**Calculated formation energy, mean nearest-neighbour distance and density of crystals of space group Pm**

This page gathers formation energy, mean nearest-neighbour distance and density for 11 crystals of space group Pm. None of these numbers are measured. They come from r2SCAN calculations run in the unnamed plane-wave code. The mean atomic mass in the table is not a calculated result. It follows directly from the formula.

| crystal | mean atomic mass (u) | formation energy (eV/atom) | mean nearest-neighbour distance (Å) | density (g/cm³) |
|---|---|---|---|---|
| TiSi2Ge3N8 | 31.0 | -0.731 | 1.782 | 4.32 |
| ZrSi2Ge3N8 | 34.1 | -0.688 | 1.791 | 4.55 |
| Al2GaInN4 | 36.8 | -0.930 | 1.926 | 5.18 |
| HfSi2Ge3N8 | 40.3 | -0.711 | 1.789 | 5.41 |
| Al10Cu3PtRh | 50.6 | -0.327 | 2.512 | 5.10 |
| Nb3CoNi4Si4 | 57.1 | -0.606 | 2.361 | 7.40 |
| W3Mo5N8 | 71.5 | -0.414 | 2.153 | 11.83 |
| AlGa2InSb4 | 96.0 | -0.217 | 2.678 | 5.23 |
| TaNbW2Se8 | 106.1 | -0.472 | 2.519 | 8.37 |
| PdPt3TeS3 | 114.4 | -0.425 | 2.363 | 9.23 |
| Nb2PtIrW4 | 163.6 | -0.140 | 2.578 | 16.87 |

Among these crystals, Nb2PtIrW4 has the highest density (16.87 g/cm³) and TiSi2Ge3N8 the lowest (4.32 g/cm³). If you compare pairs of crystals, the one with the higher mean atomic mass mostly also has the higher density.

Not every pair follows this. For AlGa2InSb4 the mean atomic mass is 96.0 u and the density is 5.23 g/cm³. For Nb3CoNi4Si4 they are 57.1 u and 7.40 g/cm³. So the higher mean atomic mass here comes with the lower density. Although AlGa2InSb4 has the heavier atoms, it is the less dense of the two. Its volume per atom of 30.506 Å³, against 12.813 Å³ for Nb3CoNi4Si4, more than makes up for the extra mass. Another exception is TaNbW2Se8: it has a higher mean atomic mass than W3Mo5N8 (106.1 u versus 71.5 u), but its density is lower (8.37 g/cm³ versus 11.83 g/cm³). Density is mean atomic mass over volume per atom, so heavier atoms can be outweighed by a larger volume. That is what happens for TaNbW2Se8: its volume per atom is 21.061 Å³, against 10.028 Å³ for W3Mo5N8, and this makes it the less dense crystal. Averaged over the 3 crystals that contain tungsten, the density is 12.36 g/cm³, compared with 5.80 g/cm³ for the rest.